The band gap and electron affinity given here for 12 films with (110) faces came from r2SCAN calculations run in the unnamed code. Relaxed structures were taken from prior PBEsol calculations.

| crystal | crystal structure | film | band gap (eV) | electron affinity (eV) |
|---|---|---|---|---|
| ScNiSb(110) | half-Heusler | 14.9 Å | 0.1 | 3.752 |
| PtSnTe4(110) | Imma | 11.4 Å | 0.2 | 4.801 |
| AlGaInAs3(110) | C222_1 | 5.5 Å | 0.2 | 4.118 |
| GeSe2(110) | Pa-3 | 9.6 Å | 0.7 | 4.009 |
| Pb4TeSe2S(110) | P4mm | 9.2 Å | 0.7 | 3.689 |
| PbSe(110) | rock salt | 13.1 Å | 1.1 | 3.758 |
| Ga2AsP(110) | I-42d | 13.7 Å | 1.1 | 4.250 |
| GaCuSe2(110) | I-42d | 13.8 Å | 1.2 | 4.045 |
| Ge3Sn(110) | C2/m | 8.0 Å, H-capped | 1.4 | 3.490 |
| SiGe(110) | C2/c | 9.9 Å, H-capped | 1.6 | 3.339 |
| CdTe(110) | zinc blende | 11.5 Å | 1.8 | 3.687 |
| Mg3ZnO4(110) | P4/mmm | 4.2 Å | 2.9 | 2.128 |

The band gap ranged from 0.1 eV for ScNiSb(110) to 2.9 eV for Mg3ZnO4(110). A larger band gap tended to go with a smaller electron affinity in this table. Ga2AsP(110) and ScNiSb(110) did not fit this. The band gap of Ga2AsP(110) was larger (1.1 eV against 0.1 eV), but its electron affinity, 4.250 eV, was larger than the 3.752 eV of ScNiSb(110).